Calculated maximum atomic spin moment and gap between filled and empty levels for point defects in crystals that contain nitrogen

Using PBE in GPAW 26.7.0, we computed the maximum atomic spin moment and gap between filled and empty levels of 8 point defects in crystals that contain nitrogen. The table summarizes these results.

```
crystal	crystal structure	defect	max. spin moment of an atom (μB)	gap between filled and empty levels (eV)
Si2GeN4	I-42d	C-doped, cell of 28 atoms	0.228	0.887
ZrSi2N4	Pm	6.25% O	0.218	0.529
SiGeN2O	Cm	25% Bi	0.187	0.250
Ge3N4	P6_3/m	V-doped, cell of 28 atoms	0.876	0.227
Si3Ge3N8	Imm2	Ge vacancy (4-fold site), cell of 27 atoms	0.001	0.000
Si3N4	I-43d	Al-doped, cell of 28 atoms	0.034	0.000
AlN	rock salt	N vacancy, cell of 31 atoms	0.042	0.000
Al2InN3	Cmc2_1	Hg-doped, cell of 36 atoms	0.151	0.000
```

In most cases, the crystals with a larger gap between filled and empty levels also have a larger maximum atomic spin moment. ZrSi2N4 with 6.25% O and V-doped Ge3N4 form an exception. ZrSi2N4 with 6.25% O leads in gap between filled and empty levels, with 0.529 eV against 0.227 eV. Its maximum atomic spin moment is smaller nonetheless, with 0.218 μB against 0.876 μB.